Crystals of space group Cmc2_1: maximum atomic spin moment, volume per atom and formation energy

The table below lists the maximum atomic spin moment, volume per atom and formation energy of 11 crystals of space group Cmc2_1, as calculated with PBE in VASP 6.6.1.

```
crystal	max. spin moment of an atom (μB)	volume per atom (Å³)	formation energy (eV/atom)
CoNi2As3	0.0	14.2	-0.287
Co7As2P5	0.0	12.5	-0.451
Y2CoRh2Sn5	0.0	20.9	-0.597
Ti4FeSiB	0.7	13.5	-0.389
CoPd3Sn2Bi2	0.9	20.1	-0.198
CoPd3Bi4	1.0	21.3	-0.123
Lu2FeAs2	1.7	19.6	-0.946
Fe4MoSiB	2.4	11.1	-0.252
Cr6As3P	2.5	14.1	-0.119
Mn5FeAs4	3.1	14.4	-0.136
CrAgAu4	3.7	17.9	0.132
```

Sorting the crystals by volume per atom gives no recognizable order in the formation energy. Y2CoRh2Sn5 and CoPd3Bi4 have nearly the same volume per atom (20.9 Å³ and 21.3 Å³) but clearly different formation energies: −0.597 eV/atom and −0.123 eV/atom.